### Calculated band gap and density, crystals that contain sodium

The following table holds band gap and density of 16 crystals that contain sodium, as computed with PBE+U in SIESTA 5.4.2. Unlike the other columns, the mean atomic mass is read off the formula rather than computed. These results do not settle whether all the crystals can be made. A few of them exist only on paper.

```
crystal      structure  band gap (eV)  density (g/cm³)  mean atomic mass (u)
KNaPdF4           Fmm2            0.0            3.461                 34.93
NaAuO2            C2/m            1.0            7.401                 62.99
NaMnO2             P-1            1.9            4.015                 27.48
Na4VInO6            Cm            2.6            3.112                 29.48
Na2Li2VInO6         Cm            2.6            2.945                 26.80
Na3LiVInO6          P1            2.6            3.057                 28.14
NaInW2O8            P2            2.7            6.888                 52.79
NaLi3VInO6          P1            2.8            3.278                 25.46
Na2H2SO             Pm            2.9            1.774                 16.01
NaGaO2            R-3m            2.9            4.784                 31.18
KNaCoF4           I4mm            3.1            3.078                 28.14
CsNaMnF6         F-43m            3.2            3.378                 36.09
Na2LiFeF6        P-3m1            3.4            2.834                 22.28
Cs2NaFeF6        Fm-3m            3.8            4.487                 45.86
KNaNiF4           I4mm            5.0            3.166                 28.11
Cs2NaBiF6        Fm-3m            5.0            5.134                 61.18
```

NaAuO2 has the highest density in the table, at 7.401 g/cm³, and Na2H2SO the lowest, at 1.774 g/cm³. The density and the mean atomic mass tend to rise together here: a higher density usually comes with a higher mean atomic mass. NaMnO2 and Na4VInO6 do not fit the tendency. With the higher density (4.015 g/cm³ against 3.112 g/cm³), NaMnO2 still has the lower mean atomic mass (27.48 u against 29.48 u). Although the atoms of Na4VInO6 are heavier than those of NaMnO2, Na4VInO6 has the lower density. The reason is the volume per atom: 15.7 Å³ for Na4VInO6 against 11.4 Å³ for NaMnO2. Density is the mean atomic mass divided by that volume.